The table lists the quasiparticle mass enhancement and maximum lasting d-shell moment of 13 crystals that contain hafnium, calculated with PBEsol+DMFT in w2dynamics. Structural relaxation was done separately, with r2SCAN. The calculations assume a paramagnet at 600 K.

```
crystal    structure  mass enhancement  max. lasting moment of a d shell (μB)
HfTaNbRu3       P4mm               1.2                                  0.172
HfWMoN3         Imm2               1.1                                  0.170
HfMoSi         P-62m               1.1                                  0.241
HfAlNi2      Heusler               1.2                                  0.088
Hf2TiTaN2       Amm2               1.0                                  0.070
HfTaV2Ge2       P4mm               1.1                                  0.134
HfTiSi         P-62m               1.1                                  0.083
HfTi2AlN        Cmcm               1.1                                  0.118
HfNbIr6        Fm-3m               1.0                                  0.000
HfV3N4         Pm-3m               2.2                                  0.893
HfTiPd6       P4/mmm               1.3                                  0.329
HfTiIr6        Fm-3m               1.0                                  0.043
HfInIrRu       F-43m               1.1                                  0.032
```

The maximum lasting d-shell moment tends to be larger where the quasiparticle mass enhancement is larger. HfAlNi2 and HfMoSi go against this. HfAlNi2 has the larger quasiparticle mass enhancement (1.2 against 1.1), yet its maximum lasting d-shell moment is smaller: 0.088 μB against 0.241 μB. HfInIrRu and Hf2TiTaN2 also depart from the tendency: the quasiparticle mass enhancement of HfInIrRu, 1.1, is larger than that of Hf2TiTaN2, 1.0, but the maximum lasting d-shell moment of HfInIrRu, 0.032 μB, is smaller than that of Hf2TiTaN2, 0.070 μB.